10 films that contain silicon, each with its surface energy and mean nearest-neighbour distance. The numbers come from my PBEsol calculations in VASP.

```
crystal          crystal structure    film  surface energy (J/m²)  mean nearest-neighbour distance (Å)
CoNi2Si6(10-10)              P-3m1   9.8 Å                  1.815                               2.2781
NiRuSi4(11-20)                R-3m   3.9 Å                  1.485                               2.3251
HfNi2Si2(100)               I4/mmm   7.4 Å                  2.532                               2.3346
GdNiSi(100)                 P4/nmm  10.1 Å                  1.507                               2.4625
WMoSi4(110)                   Cmme   7.8 Å                  2.795                               2.4631
NdMn2Si2(100)               I4/mmm   3.9 Å                  2.029                               2.4676
HfPdSi(001)                   Pnma  11.3 Å                  2.640                               2.5469
ZrSi(001)                     Pnma   7.9 Å                  2.512                               2.5521
TiSi(100)                     Cmmm   9.0 Å                  1.782                               2.6164
SrCaSi(010)                   Pnma   9.8 Å                  0.790                               2.9813
```

There is no obvious link between the surface energy and the mean nearest-neighbour distance in these data. Of all entries, SrCaSi(010) has the largest mean nearest-neighbour distance (2.9813 Å) and CoNi2Si6(10-10) the smallest (2.2781 Å).